This report covers 15 crystals of space group I4_1/amd. For each of them I calculated the band gap, density and volume per atom with PBE in CP2K 2026.2, and the table gives the values.

| crystal | band gap (eV) | density (g/cm³) | volume per atom (Å³) |
|---|---|---|---|
| BaLi4N2 | 0.74 | 2.96 | 15.5 |
| Si | 0.00 | 3.07 | 15.2 |
| LiInO2 | 1.68 | 5.52 | 11.6 |
| LaGe2 | 0.00 | 6.32 | 24.9 |
| CsReSe4 | 0.62 | 4.18 | 42.0 |
| CaWO4 | 4.46 | 5.13 | 15.5 |
| Sn | 0.00 | 6.76 | 29.2 |
| LuTaO4 | 4.29 | 8.11 | 14.3 |
| Ta2N | 0.00 | 15.76 | 13.2 |
| NbO2 | 0.00 | 5.74 | 12.1 |
| BaAg4N2 | 0.00 | 7.13 | 19.8 |
| LuNbO4 | 3.98 | 6.39 | 14.4 |
| NbW | 0.00 | 13.62 | 16.9 |
| LaSi2 | 0.00 | 4.91 | 22.0 |
| HfTiO4 | 3.45 | 6.55 | 12.3 |

I find the highest density for Ta2N, at 15.76 g/cm³, and the lowest density for BaLi4N2, at 2.96 g/cm³. In this table, the volume per atom and the density show no clear connection. The density follows from two quantities, the mean atomic mass and the volume per atom. Dividing the first (in u) by the second (in Å³) and multiplying by 1.6605 gives g/cm³.